# Band gaps of crystals of three elements

Below are the band gaps of 9 crystals of three elements. They were calculated with SIESTA, using vdW-DF. The crystal structures had been relaxed with PBE+D3(BJ) before these calculations. The mean atomic mass was not a result of the calculations. It followed directly from the formula.

```
crystal,structure,band gap (eV),mean atomic mass (u)
LaAlO3,R3m,1.53,42.8
Pd3P2S8,P-3m1,1.41,49.1
MoSeS,P-6m2,0.66,69.0
LiScS2,P3m1,0.65,29.0
TiSn2S6,P-3m1,0.43,53.1
Ga4PN3,P-6m2,0.26,44.0
TiSeS,P3m1,0.00,53.0
MoSnSe4,P-3m1,0.00,88.4
ScB7N8,Imm2,0.00,14.5
```

Although MoSeS and LiScS2 were nearly matched in band gap (0.66 eV against 0.65 eV), the mean atomic mass came out at 69.0 u for MoSeS and 29.0 u for LiScS2. No clear relation between band gap and mean atomic mass was seen in this table.